**Electron affinity and band gap computed for films that contain zinc**

This table holds electron affinity and band gap for 7 films that contain zinc, each obtained from PBEsol calculations run in Quantum ESPRESSO 7.5.

| crystal | crystal structure | film | electron affinity (eV) | band gap (eV) |
|---|---|---|---|---|
| MgZn2S3(11-20) | R3m | 7.7 Å | 3.41 | 2.827 |
| HgZnTe2(11-20) | R3m | 4.4 Å | 3.57 | 1.641 |
| ZnCl2(100) | Pna2_1 | 12.8 Å | 3.93 | 3.187 |
| MgZnCd2S4(11-20) | P3m1 | 10.0 Å | 3.95 | 2.064 |
| MgZnHgS3(11-20) | P3m1 | 7.9 Å | 4.23 | 1.822 |
| MgZnCd2O4(11-20) | P3m1 | 5.1 Å | 4.47 | 1.162 |
| MgZn4O5(100) | I-4 | 10.8 Å | 4.83 | 1.148 |

A larger electron affinity tends to go with a smaller band gap in this set. Compare MgZnCd2S4(11-20) with HgZnTe2(11-20): electron affinity 3.95 eV and 3.57 eV, band gap 2.064 eV and 1.641 eV. Here the larger electron affinity comes with the larger band gap. The band gap ranges from 1.148 eV for MgZn4O5(100) to 3.187 eV for ZnCl2(100). Similar electron affinity does not mean similar band gap: ZnCl2(100) and MgZnCd2S4(11-20) have 3.93 eV and 3.95 eV, yet 3.187 eV and 2.064 eV.